Calculated work function and density of states near the Fermi level of films with (11-20) faces

For 8 films with (11-20) faces, the work function and density of states near the Fermi level were computed with PBEsol using GPAW, and the results are given in the table. The calculations start from structures previously relaxed with PBE.

```
crystal      crystal structure    film  work function (eV)  DOS within 0.2 eV of the Fermi level (states/eV per atom)
VB2(11-20)              P6/mmm   7.5 Å                 5.3                                                      0.356
CoPt(11-20)               R-3m   4.1 Å                 5.1                                                      1.630
CuPt(11-20)               R-3m   6.8 Å                 4.8                                                      0.680
WN(11-20)              WC type   7.2 Å                 4.6                                                      0.625
Hg(11-20)               P6/mmm  14.0 Å                 4.3                                                      0.190
Al(11-20)                  hcp  21.5 Å                 4.2                                                      0.455
CdHg(11-20)               R-3m  10.6 Å                 4.1                                                      0.377
HfGa(11-20)            WC type   6.2 Å                 3.4                                                      0.657
```

Among these crystals, VB2(11-20) shows the largest work function (5.3 eV), while HfGa(11-20) shows the smallest (3.4 eV). Within this set, the density of states near the Fermi level does not follow the work function in any recognizable way.